# Debye temperature, mean nearest-neighbour distance and formation energy of crystals that contain germanium

The Debye temperature, mean nearest-neighbour distance and formation energy of 6 crystals that contain germanium were calculated with rSCAN in VASP 6.6.1, and the results are collected in the following table.

```json
[
  {"crystal": "Si2Ge", "structure": "I4_1/amd", "elastic Debye temperature (K)": 524.1, "mean nearest-neighbour distance (Å)": 2.374, "formation energy (eV/atom)": 0.02},
  {"crystal": "SiGe", "structure": "zinc blende", "elastic Debye temperature (K)": 477.7, "mean nearest-neighbour distance (Å)": 2.405, "formation energy (eV/atom)": 0.02},
  {"crystal": "Si4GeSn", "structure": "I-4m2", "elastic Debye temperature (K)": 452.3, "mean nearest-neighbour distance (Å)": 2.419, "formation energy (eV/atom)": 0.10},
  {"crystal": "Ge4Se3S", "structure": "Pm-3m", "elastic Debye temperature (K)": 360.9, "mean nearest-neighbour distance (Å)": 2.784, "formation energy (eV/atom)": -0.14},
  {"crystal": "TiPtGe", "structure": "half-Heusler", "elastic Debye temperature (K)": 352.1, "mean nearest-neighbour distance (Å)": 2.576, "formation energy (eV/atom)": -0.96},
  {"crystal": "HfPtGe", "structure": "half-Heusler", "elastic Debye temperature (K)": 287.1, "mean nearest-neighbour distance (Å)": 2.654, "formation energy (eV/atom)": -1.07}
]
```

Si2Ge and HfPtGe mark the two ends of the Debye temperature range, at 524.1 K and 287.1 K respectively. Mean nearest-neighbour distance and Debye temperature are negatively correlated in this set: crystals whose mean nearest-neighbour distance is larger mostly have a lower Debye temperature.

One exception concerns Ge4Se3S and TiPtGe. The mean nearest-neighbour distance is larger for Ge4Se3S (2.784 Å) than for TiPtGe (2.576 Å), whereas the Debye temperature is higher for Ge4Se3S (360.9 K) than for TiPtGe (352.1 K). Among the entries, 3 crystals contain silicon. Their mean Debye temperature is 484.7 K, against 333.4 K for the rest of the table.